8 crystals of four elements. Columns: band gap and reflectance at 589 nm. Values calculated with TASK, run in VASP. Input structures: relaxed with HSE06.

| crystal | band gap (eV) | reflectance at 589 nm (%) |
|---|---|---|
| LaYAl2O6 (P4/mmm) | 4.514 | 10.6 |
| Ba2TaBiO6 (C2/m) | 3.471 | 13.6 |
| AlGaTeS2 (Pmm2) | 3.256 | 15.8 |
| AlGaTeS2 (Imm2) | 2.982 | 16.0 |
| Ti2SnPbO6 (I4mm) | 1.992 | 16.1 |
| CuBSeS (I2_12_12_1) | 2.181 | 24.2 |
| MgBeGe2P4 (I-4) | 1.817 | 27.0 |
| Mg4ZnHgAs4 (P3m1) | 1.046 | 33.2 |

Of all entries, Mg4ZnHgAs4 has the highest reflectance at 589 nm and LaYAl2O6 the lowest (33.2 % and 10.6 %). In most rows a larger band gap goes with a lower reflectance at 589 nm. Exception: CuBSeS has the larger band gap (2.181 eV vs 1.992 eV for Ti2SnPbO6), but its reflectance at 589 nm is higher (24.2 % vs 16.1 %).